## Minimum optical phonon frequency, transverse speed of sound, formation energy and shear modulus of crystals of space group C2/c

Using VASP 6.6.1 with PBEsol, we computed the minimum optical phonon frequency, transverse speed of sound, formation energy and shear modulus of 10 crystals of space group C2/c. The table summarizes the results.

| crystal | min. optical phonon at Γ (cm⁻¹) | transverse speed of sound (km/s) | formation energy (eV/atom) | shear modulus (GPa) |
|---|---|---|---|---|
| AlInS2 | 20.44 | 1.781 | -0.799 | 11.67 |
| BaS2 | 67.99 | 1.855 | -1.498 | 13.59 |
| CsLuC2O6 | 32.18 | 2.232 | -2.208 | 23.47 |
| MgSe2O5 | 66.65 | 2.745 | -1.406 | 31.01 |
| LaNbO4 | 112.29 | 3.012 | -3.264 | 54.83 |
| CaCdSi2O6 | 73.35 | 3.082 | -2.637 | 39.52 |
| FeAs4 | 68.99 | 3.396 | -0.151 | 76.20 |
| YNbO4 | 135.14 | 3.485 | -3.302 | 68.48 |
| NiP2 | 98.08 | 3.902 | -0.426 | 71.66 |
| NbAlO4 | 163.67 | 4.266 | -2.895 | 98.63 |

In this set, the minimum optical phonon frequency is highest for NbAlO4 (163.67 cm⁻¹) and lowest for AlInS2 (20.44 cm⁻¹). As the transverse speed of sound rises, the minimum optical phonon frequency mostly rises too, though not in every case. Despite a transverse speed of sound of 3.396 km/s, higher than the 3.012 km/s of LaNbO4, FeAs4 has a minimum optical phonon frequency of 68.99 cm⁻¹, which is lower than the 112.29 cm⁻¹ of LaNbO4. For the 3 crystals that contain niobium, the mean minimum optical phonon frequency is 137.03 cm⁻¹, compared with 61.10 cm⁻¹ for all other entries.